### Computed band gap and formation energy of crystals that contain lutetium

For 15 crystals that contain lutetium, band gap and formation energy were calculated with r2SCAN in GPAW 26.7.0. The table sums up what came out. The mean atomic mass in the table is not a calculated result. It follows directly from the formula.

| crystal | structure | band gap (eV) | formation energy (eV/atom) | mean atomic mass (u) |
|---|---|---|---|---|
| Lu2Ga8Co | P4/mmm | 0.0 | -0.4767 | 87.9 |
| Lu2TaNbO8 | Immm | 2.8 | -3.3608 | 62.6 |
| Cs2LiLuCl6 | Fm-3m | 5.9 | -2.4463 | 66.0 |
| Lu3Al4InO12 | R3 | 3.9 | -3.2671 | 47.0 |
| CsLuSeS | P2_1/m | 2.2 | -2.0289 | 104.7 |
| Lu2BeP2S | P-6m2 | 1.2 | -1.2068 | 75.5 |
| Lu2Pd2Pb | P4/mbm | 0.0 | -0.8860 | 154.0 |
| Lu3InPt3Sn2 | Amm2 | 0.0 | -1.1210 | 162.5 |
| LuScTi2O7 | C2/c | 4.1 | -3.5596 | 38.9 |
| LuOs2 | P6_3/mmc | 0.0 | -0.4209 | 185.1 |
| LuScAl2O6 | Fm-3m | 2.1 | -3.2428 | 37.0 |
| LuAsS4 | I4_1/amd | 0.2 | -0.9260 | 63.0 |
| LuPtSn | P-62m | 0.0 | -1.1320 | 162.9 |
| LuYCuOs | F-43m | 0.0 | -0.2998 | 129.4 |
| Lu2Y2SO5 | C2 | 4.2 | -3.4971 | 64.0 |

The formation energy is highest for LuYCuOs, at -0.2998 eV/atom, and lowest for LuScTi2O7, at -3.5596 eV/atom. Sorting by band gap mostly sorts by formation energy in reverse: crystals with a larger band gap generally show a lower formation energy. Cs2LiLuCl6 goes against this: its band gap is larger than that of Lu2TaNbO8 (5.9 eV against 2.8 eV), yet its formation energy is higher (-2.4463 eV/atom against -3.3608 eV/atom). LuAsS4 and LuPtSn do not follow the trend either. The band gap of LuAsS4 is larger (0.2 eV versus 0.0 eV), while its formation energy is higher (-0.9260 eV/atom versus -1.1320 eV/atom for LuPtSn).